**Calculated volume per atom and density of states near the Fermi level of crystals that contain niobium**

For 10 crystals that contain niobium, the volume per atom and density of states near the Fermi level were calculated with rev-vdW-DF2, using VASP 6.6.1. The values are collected below. The mean atomic mass is read off the formula, so it does not depend on the calculations.

```
crystal    structure  volume per atom (Å³)  DOS within 0.2 eV of the Fermi level (states/eV per atom)  mean atomic mass (u)
TaNbTe4        P-6m2                26.878                                                        1.0                 130.7
NbCrTe4         P2/m                26.116                                                        0.5                 109.2
NbRu6Mo       P4/mmm                14.304                                                        1.0                  99.4
TiNb2Se6         R-3                21.504                                                        0.6                  78.6
TiNbSe4        P-6m2                21.366                                                        0.7                  76.1
NbSnS4         P-3m1                20.991                                                        0.4                  56.6
Nb2Mo2CN3       P3m1                10.569                                                        0.3                  54.0
Nb3MoN4        P-6m2                10.470                                                        0.3                  53.8
Nb3VC4         Pm-3m                10.855                                                        0.5                  47.2
NbSiC2         P-3m1                11.774                                                        0.2                  36.3
```

Sorting by mean atomic mass roughly sorts by volume per atom as well, in the same direction. NbRu6Mo and TiNbSe4 go the other way. Although the mean atomic mass of NbRu6Mo is higher (99.4 u versus 76.1 u), its volume per atom of 14.304 Å³ is smaller than the 21.366 Å³ found for TiNbSe4. The volume per atom is largest for TaNbTe4 (26.878 Å³) and smallest for Nb3MoN4 (10.470 Å³).